We ran r2SCAN calculations in the unnamed plane-wave code for 10 single layers that contain bromine, and the table shows the resulting net spin moment per atom and band gap. The geometries going into these calculations come from a prior relaxation with PBEsol.

\begin{tabular}{lrr}
\hline
crystal & net moment per atom (μB) & band gap (eV) \\
\hline
CoPd5Br2 & 0.5 & 0.000 \\
NiPd5Br2 & 0.4 & 0.000 \\
CrNiS2Br2 & 0.5 & 0.000 \\
MnCrS2Br2 & 1.2 & 0.000 \\
MnFeBr4 & 1.5 & 0.000 \\
CrCoS2Br2 & 0.5 & 0.152 \\
Cr2I5Br & 0.8 & 1.683 \\
CrIBr2 & 0.8 & 1.949 \\
Cr2IBr5 & 0.8 & 2.056 \\
CrBr3 & 0.8 & 2.314 \\
\hline
\end{tabular}

If you split the table, the 3 crystals that contain iodine come to a mean band gap of 1.896 eV, compared with 0.352 eV for the rest. Knowing the net spin moment per atom of a crystal here tells you little about its band gap.